Here are 16 crystals of space group R-3m with their elastic constant C11 and elastic constant C12. These values come from MACE-MPA-0 calculations run in MACE.

```
crystal     C11 (GPa)  C12 (GPa)
InAg3O2         30.43      27.25
GeSn            63.67      33.78
Zn2AsBr         68.06      44.07
SnSiO4         118.95      60.00
LiAg3O2         70.49      60.26
CaAg4As2       112.64      62.49
AuPO2          108.22      63.14
Ca2MgP2O8      173.99      71.50
TiAl3Co3Mo     249.94      90.97
Al2PN          146.28     104.30
Cu5Ir          266.45     123.36
HfSi5N8        565.43     135.39
ZrCdN2         312.22     137.12
Ta6Cr7         314.99     174.58
Ta2V2WC5       563.75     206.59
Nb5C2N3        421.54     232.00
```

The elastic constant C12 ranges from 27.25 GPa for InAg3O2 up to 232.00 GPa for Nb5C2N3. There is a general tendency for the elastic constant C12 to be higher when the elastic constant C11 is higher, but it is a tendency, not a strict rule. Compare SnSiO4 with AuPO2. Although SnSiO4 has the higher elastic constant C11, 118.95 GPa against 108.22 GPa, its elastic constant C12 of 60.00 GPa is lower than that of AuPO2, 63.14 GPa. Likewise, HfSi5N8 does not follow the pattern when compared with Ta6Cr7. Its elastic constant C11 is higher, at 565.43 GPa against 314.99 GPa, while its elastic constant C12, at 135.39 GPa, is lower than that of Ta6Cr7, which is 174.58 GPa. Among the 4 crystals that contain nitrogen, the mean elastic constant C12 is 152.20 GPa. The remaining crystals give 84.83 GPa. Bear in mind that some of these crystals exist only on paper, and calculations of this kind cannot tell whether all of them can be made.